**Maximum atomic spin moment and formation energy for crystals that contain tellurium**

Calculated values of maximum atomic spin moment and formation energy are reported here for 11 crystals that contain tellurium. They were obtained with VASP at the r2SCAN+rVV10 level. The mean atomic mass is fixed by the chemical formula and is therefore not a result of the calculations.

```json
[
  {"crystal": "ReWTe4", "structure": "P-6m2", "max. spin moment of an atom (μB)": 0.979, "mean atomic mass (u)": 147, "formation energy (eV/atom)": 0.05},
  {"crystal": "ReWTe4", "structure": "P-3m1", "max. spin moment of an atom (μB)": 1.032, "mean atomic mass (u)": 147, "formation energy (eV/atom)": 0.04},
  {"crystal": "VW3Te4Se4", "structure": "P3m1", "max. spin moment of an atom (μB)": 1.097, "mean atomic mass (u)": 119, "formation energy (eV/atom)": -0.39},
  {"crystal": "MnGeTe3", "structure": "R-3", "max. spin moment of an atom (μB)": 4.095, "mean atomic mass (u)": 102, "formation energy (eV/atom)": -0.27},
  {"crystal": "VTe2", "structure": "P6_3mc", "max. spin moment of an atom (μB)": 1.595, "mean atomic mass (u)": 102, "formation energy (eV/atom)": -0.43},
  {"crystal": "V4Te7Se", "structure": "P3m1", "max. spin moment of an atom (μB)": 1.290, "mean atomic mass (u)": 98, "formation energy (eV/atom)": -0.45},
  {"crystal": "CrSiTe3", "structure": "R-3", "max. spin moment of an atom (μB)": 3.326, "mean atomic mass (u)": 93, "formation energy (eV/atom)": -0.32},
  {"crystal": "Cr2TeI2O", "structure": "Pmm2", "max. spin moment of an atom (μB)": 3.504, "mean atomic mass (u)": 84, "formation energy (eV/atom)": -0.74},
  {"crystal": "MnTeS", "structure": "P-6m2", "max. spin moment of an atom (μB)": 3.748, "mean atomic mass (u)": 72, "formation energy (eV/atom)": -0.42},
  {"crystal": "CoMoTeO6", "structure": "P2_12_12", "max. spin moment of an atom (μB)": 2.707, "mean atomic mass (u)": 42, "formation energy (eV/atom)": -1.66},
  {"crystal": "Mn3TeO6", "structure": "R-3", "max. spin moment of an atom (μB)": 4.534, "mean atomic mass (u)": 39, "formation energy (eV/atom)": -1.79}
]
```

The maximum atomic spin moment ranges from 0.979 μB for ReWTe4 (P-6m2) to 4.534 μB for Mn3TeO6. In most cases, a crystal whose maximum atomic spin moment is larger has a mean atomic mass that is lower. A comparison of MnGeTe3 and CoMoTeO6 runs against this tendency. MnGeTe3 has the larger maximum atomic spin moment of the two (4.095 μB against 2.707 μB), while its mean atomic mass (102 u) is higher than that of CoMoTeO6 (42 u). The 3 crystals that contain manganese have a mean maximum atomic spin moment of 4.126 μB, compared with 1.941 μB for the remainder.